Table of substitution energy and density of states near the Fermi level for point defects in crystals that contain silver

Calculations with PBE in VASP gave substitution energy and density of states near the Fermi level for 9 point defects in crystals that contain silver, as tabulated below.

| crystal | crystal structure | defect | substitution energy (eV) | DOS within 0.4 eV of the Fermi level (states/eV per atom) |
|---|---|---|---|---|
| LiAg | R-3m | Zn-doped, cell of 32 atoms | -0.026 | 0.337 |
| MgAg | P4/mmm | Pt-doped, +1.5% biaxial strain in the (001) plane, cell of 32 atoms | -1.252 | 0.320 |
| AlAg6Bi | Pmm2 | Si-doped, cell of 32 atoms | 0.944 | 0.287 |
| Ag6SnSb | Pmm2 | In-doped, cell of 32 atoms | -0.119 | 0.277 |
| AlCu3Ag3Sn | Pm | Zn-doped, cell of 32 atoms | -0.157 | 0.277 |
| CuAg11Sn4 | Fmm2 | As-doped, cell of 32 atoms | 0.391 | 0.277 |
| LiAg2 | P-3m1 | Ga-doped, cell of 27 atoms | -0.133 | 0.274 |
| AgSnSe2 | R-3m | Sb-doped, cell of 28 atoms | 0.399 | 0.273 |
| CuAgAs2Te2 | Pmn2_1 | Se-doped, cell of 24 atoms | -0.229 | 0.234 |

No clear link between substitution energy and density of states near the Fermi level appears in these data. Si-doped AlAg6Bi has the highest substitution energy, 0.944 eV, and Pt-doped MgAg the lowest, -1.252 eV. The defects carry no charge. Atoms removed or added are exchanged with the pure elements.